**Calculated values of net spin moment per atom and density of states near the Fermi level for crystals of three elements**

The table lists 9 crystals of three elements together with their net spin moment per atom and density of states near the Fermi level, calculated with LDA (VWN) in FLEUR MaX-R8.1. All calculations use structures relaxed beforehand with PBEsol.

| crystal | structure | net moment per atom (μB) | DOS within 0.2 eV of the Fermi level (states/eV per atom) |
|---|---|---|---|
| Co6NiAg | P-6m2 | 1.3 | 0.88 |
| MnFe3Ni4 | P2/m | 1.4 | 1.04 |
| Ce2CuO4 | I4/mmm | 0.2 | 1.56 |
| Co5CuPt2 | P3m1 | 1.1 | 0.89 |
| CoNi2Cu | F-43m | 0.6 | 1.15 |
| ZrCrN2 | P-3m1 | 0.6 | 0.45 |
| Co5Ni2Cu | P3m1 | 1.1 | 0.97 |
| FeNi6Pt | Fm-3m | 0.9 | 1.17 |
| Al3CoRh4 | P3m1 | 0.1 | 0.68 |

Within this table, the density of states near the Fermi level and the net spin moment per atom show no clear relation. Of all crystals listed, MnFe3Ni4 has the largest net spin moment per atom (1.4 μB) and Al3CoRh4 the smallest (0.1 μB). Of the crystals listed, 5 contain nickel. Their mean net spin moment per atom is 1.1 μB, while that of the others is 0.5 μB.